**How crystals that contain aluminium compare: Poisson's ratio, elastic constant C12 and mean nearest-neighbour distance**

Here are 10 crystals that contain aluminium with their Poisson's ratio, elastic constant C12 and mean nearest-neighbour distance. None of these numbers were measured. They come from SevenNet-0 calculations run in SevenNet. The mean atomic mass is not a calculated result. It follows directly from each formula.

| crystal | structure | Poisson's ratio | C12 (GPa) | mean nearest-neighbour distance (Å) | mean atomic mass (u) |
|---|---|---|---|---|---|
| Al2WMo5 | P-4m2 | 0.33 | 162.40 | 2.559 | 90 |
| PrAl2Ag2 | P4/nmm | 0.41 | 58.94 | 2.740 | 82 |
| Al2Tl2SO3 | R-3m | 0.35 | 71.22 | 2.207 | 68 |
| La2AlInO6 | R-3 | 0.35 | 126.71 | 2.052 | 52 |
| AlNiCu | P3m1 | 0.36 | 110.18 | 2.467 | 50 |
| AlInGeSnO6 | R3 | 0.35 | 118.78 | 1.987 | 43 |
| Al2Ga4AsN5 | P3m1 | 0.33 | 100.72 | 2.001 | 40 |
| AlB4As4N | R3m | 0.31 | 97.23 | 1.951 | 38 |
| Sc2Al3In2N7 | R3m | 0.31 | 148.93 | 2.166 | 36 |
| Sc4AlN5 | I4/mmm | 0.26 | 118.22 | 2.145 | 28 |

PrAl2Ag2 has the highest Poisson's ratio in the table, at 0.41. Sc4AlN5 has the lowest, at 0.26. As a rule, the Poisson's ratio goes up with the mean atomic mass. It is a tendency, not a law. Not every crystal fits. Al2WMo5 has a higher mean atomic mass than AlNiCu, 90 u against 50 u. Yet its Poisson's ratio is lower, 0.33 against 0.36. Split the table in two. The 4 crystals that contain nitrogen average 0.30 in Poisson's ratio, the rest 0.36.